Table of crystals of four elements with band gaps

We calculate band gaps for 9 crystals of four elements with r2SCAN+D3(BJ)-ATM, running the unnamed code, and list the results below. The structures come from an earlier relaxation with PBE, a different method from the one used here. The mean atomic mass is not a calculated result. It follows directly from the formula.

| crystal | structure | mean atomic mass (u) | band gap (eV) |
|---|---|---|---|
| NaLiI6O16 | P-4 | 43.6 | 3.455 |
| AgAuAs2O6 | C2/c | 55.1 | 2.083 |
| Mg2ZnCdTe4 | Pm | 92.1 | 1.936 |
| AgAu3As4O12 | C2 | 59.5 | 1.929 |
| Al7Ga2InP10 | Pm | 37.6 | 1.780 |
| Ag3AuAs4O12 | C2 | 50.6 | 1.421 |
| Ti2TaVO8 | P1 | 38.0 | 0.278 |
| Ca3Al2GaSb | Imm2 | 52.2 | 0.000 |
| Zn2Hg3Te3Se2 | R3m | 127.3 | 0.000 |

We find no clear link between the mean atomic mass and the band gap for these crystals.